Listed below are 8 selenium-doped crystals that contain tellurium. For each, the gap between filled and empty levels, change in volume per atom, distance to the site's neighbours and substitution energy were obtained by calculation with PBEsol in the unnamed code.

```json
[
  {"crystal": "CsRbIn2Te4", "crystal structure": "C2", "defect": "Se-doped, cell of 32 atoms", "gap between filled and empty levels (eV)": 1.53, "change in volume (%)": -0.76, "mean distance to neighbours (Å)": 2.62, "substitution energy (eV)": -0.38},
  {"crystal": "NbAu3Te4", "crystal structure": "P-43m", "defect": "Se-doped, cell of 32 atoms", "gap between filled and empty levels (eV)": 0.98, "change in volume (%)": -0.57, "mean distance to neighbours (Å)": 2.56, "substitution energy (eV)": -0.21},
  {"crystal": "Ga4SnSb2Te", "crystal structure": "I-42m", "defect": "Se-doped, cell of 32 atoms", "gap between filled and empty levels (eV)": 0.06, "change in volume (%)": -1.24, "mean distance to neighbours (Å)": 2.60, "substitution energy (eV)": -0.27},
  {"crystal": "CdTe", "crystal structure": "P3_121", "defect": "Se-doped, cell of 24 atoms", "gap between filled and empty levels (eV)": 0.05, "change in volume (%)": -1.55, "mean distance to neighbours (Å)": 2.69, "substitution energy (eV)": -0.29},
  {"crystal": "AgInTe2", "crystal structure": "I-42d", "defect": "Se-doped, cell of 32 atoms", "gap between filled and empty levels (eV)": 0.04, "change in volume (%)": -1.16, "mean distance to neighbours (Å)": 2.64, "substitution energy (eV)": -0.23},
  {"crystal": "InTe", "crystal structure": "I4/mcm", "defect": "Se-doped, +1% biaxial strain in the (001) plane, cell of 32 atoms", "gap between filled and empty levels (eV)": 0.02, "change in volume (%)": -0.42, "mean distance to neighbours (Å)": 2.63, "substitution energy (eV)": -0.23},
  {"crystal": "Cu2HgSiTe4", "crystal structure": "I-42m", "defect": "Se-doped, cell of 32 atoms", "gap between filled and empty levels (eV)": 0.00, "change in volume (%)": -1.24, "mean distance to neighbours (Å)": 2.48, "substitution energy (eV)": -0.29},
  {"crystal": "Ag2HgGeTe3S", "crystal structure": "Cm", "defect": "Se-doped, cell of 32 atoms", "gap between filled and empty levels (eV)": 0.00, "change in volume (%)": 0.94, "mean distance to neighbours (Å)": 2.51, "substitution energy (eV)": 0.10}
]
```

The substitution energy ranges from -0.38 eV for Se-doped CsRbIn2Te4 to 0.10 eV for Se-doped Ag2HgGeTe3S. Crystals with a higher substitution energy tend to have a larger change in volume per atom as well. Of Se-doped Ga4SnSb2Te and Se-doped CsRbIn2Te4, it is Se-doped Ga4SnSb2Te that has the higher substitution energy (-0.27 eV, against -0.38 eV for Se-doped CsRbIn2Te4). Its change in volume per atom, however, is smaller: -1.24 % against -0.76 %.

Only neutral defects are treated, and the pure elements serve as the source and sink of the exchanged atoms.